I have now computed bulk modulus, Debye temperature and formation energy for 12 crystals of space group Pmn2_1 with PET-OMat-S, running UPET, and the results are collected in the following table. I should add that these calculations say nothing about whether every one of these crystals can be made. Some exist only on paper.

```
crystal,bulk modulus (GPa),elastic Debye temperature (K),formation energy (eV/atom)
PdRuSi2,184.7,480.9,-0.58
W3MoN4,356.6,473.8,-0.26
Ta2NbCrP4,181.1,458.7,-0.76
CoNiSiGe,161.2,436.0,-0.37
MgCu2SiS4,74.4,371.6,-0.71
Ga2AsP,66.4,361.1,-0.36
ZrIrSi2,171.5,331.1,-0.73
BaCaH4,32.0,327.2,-0.50
Mg3Zn3Se4S2,53.0,278.6,-1.01
AuRuGe2,126.5,275.1,-0.06
AlTlAsP,56.6,247.9,-0.16
Ag2As2PBr,36.4,143.4,0.05
```

On the whole, a higher Debye temperature is mostly found in the crystals whose bulk modulus is higher. The trend fails for AlTlAsP and BaCaH4. AlTlAsP leads in bulk modulus, 56.6 GPa to 32.0 GPa, and yet its Debye temperature of 247.9 K is lower than the 327.2 K of BaCaH4. The bulk modulus ranges from 32.0 GPa for BaCaH4 to 356.6 GPa for W3MoN4.